Below are transverse speed of sound, Poisson's ratio and longitudinal speed of sound of 16 crystals of space group P4/mmm. All values come from PBE calculations run in CP2K.

| crystal | transverse speed of sound (km/s) | Poisson's ratio | longitudinal speed of sound (km/s) |
|---|---|---|---|
| YAlIn2 | 2.243 | 0.2754 | 4.0 |
| Al2CoCu | 3.285 | 0.3139 | 6.3 |
| Ta3W | 2.082 | 0.3470 | 4.3 |
| ScHfN2 | 4.451 | 0.1989 | 7.3 |
| LaSn2Pb | 1.622 | 0.3151 | 3.1 |
| HgPt | 1.361 | 0.3945 | 3.3 |
| FeRu | 3.972 | 0.2589 | 7.0 |
| ZrHfC2 | 4.303 | 0.2016 | 7.0 |
| TiAl | 4.218 | 0.2487 | 7.3 |
| PdW | 2.643 | 0.3129 | 5.1 |
| Al2NiCu | 3.259 | 0.3061 | 6.2 |
| ScAlN2 | 6.405 | 0.1875 | 10.3 |
| Rb2Zr2O5 | 2.965 | 0.2899 | 5.5 |
| FeSi2 | 5.010 | 0.2210 | 8.4 |
| Al2NiRu | 3.824 | 0.2599 | 6.7 |
| Li2AlPb | 1.794 | 0.2852 | 3.3 |

In most cases a higher transverse speed of sound comes with a higher longitudinal speed of sound. Not every pair follows this. For YAlIn2 the transverse speed of sound is 2.243 km/s, for Ta3W it is 2.082 km/s, yet the longitudinal speed of sound of YAlIn2, at 4.0 km/s, is lower than the 4.3 km/s of Ta3W. The longitudinal speed of sound is highest for ScAlN2 and lowest for LaSn2Pb, at 10.3 km/s and 3.1 km/s.